Band gaps of crystals that contain phosphorus

This table covers 20 crystals that contain phosphorus. The columns give band gaps, calculated with HSEsol in VASP. These calculations start from structures relaxed with another method, PBE. The column for mean atomic mass is not a result of the calculations. It is taken from the formula.

```
crystal               band gap (eV)  mean atomic mass (u)
B2PN (P3m1)                    1.10                 16.65
Li5TiP3 (C2/c)                 1.23                 19.50
Li5GeP3 (C2/c)                 0.00                 22.25
Al3As2PO12 (C2)                5.94                 25.21
Al3GaP4 (P-43m)                2.25                 34.32
Al2GaP3 (P-3m1)                0.00                 36.10
ZnSiP2 (I-42d)                 1.97                 38.85
Al2InP2N (P3m1)                0.00                 40.79
AlGa2P3 (P3m1)                 2.25                 43.23
Al2GaInP4 (P-4m2)              2.22                 45.30
PdP2 (C2/c)                    0.90                 56.12
Ga2AsP (P2_13)                 0.32                 61.34
NaSrIn3P4 (P-43m)              0.81                 64.33
AlIn2AsP2 (P3m1)               1.19                 65.58
Ca3Zn6BiAs3P2 (P31m)           1.05                 67.21
AlInSbP (P3m1)                 0.56                 73.63
GaIn2As2P (P3m1)               0.16                 80.03
Al3In3Sb4AsP (Cm)              0.24                 84.86
SnPbP2 (R3m)                   1.38                 96.96
BaYbPBr (R3m)                  2.00                105.31
```

Compare ZnSiP2 and BaYbPBr. The band gap is 1.97 eV and 2.00 eV, nearly equal. The mean atomic mass is 38.85 u and 105.31 u, clearly different. Here the band gap says little about the mean atomic mass. No clear trend is seen.